Below are 10 crystals that contain palladium with their transverse speed of sound and density, as calculated in GPAW 26.7.0 with PBEsol. Keep in mind that the mean atomic mass is worked out from the formula alone.

```
crystal      structure  transverse speed of sound (km/s)  density (g/cm³)  mean atomic mass (u)
Hg2Pd           P4/mmm                              1.46             12.9                 169.2
Cd3Pd2           P-3m1                              1.59              9.6                 110.0
Li3Pd           I4/mmm                              1.71              3.7                  31.8
PdSi         CsCl type                              1.93              8.1                  67.3
Pd2PtTe6           R-3                              1.94              9.1                 130.4
SrPdGe3           I4mm                              2.25              6.7                  82.4
CaPd2      cubic Laves                              2.42              7.6                  84.3
YPd3        Cu3Au type                              2.51             10.1                 102.0
ZrPdSn    half-Heusler                              2.72              8.4                 105.5
FePd            P4/mmm                              2.98             10.2                  81.1
```

The transverse speed of sound ranges from 1.46 km/s for Hg2Pd up to 2.98 km/s for FePd. For these crystals, knowing the transverse speed of sound tells you little about the mean atomic mass. PdSi and Pd2PtTe6 are a good example that a similar transverse speed of sound does not mean a similar mean atomic mass: 1.93 km/s and 1.94 km/s, but 67.3 u and 130.4 u.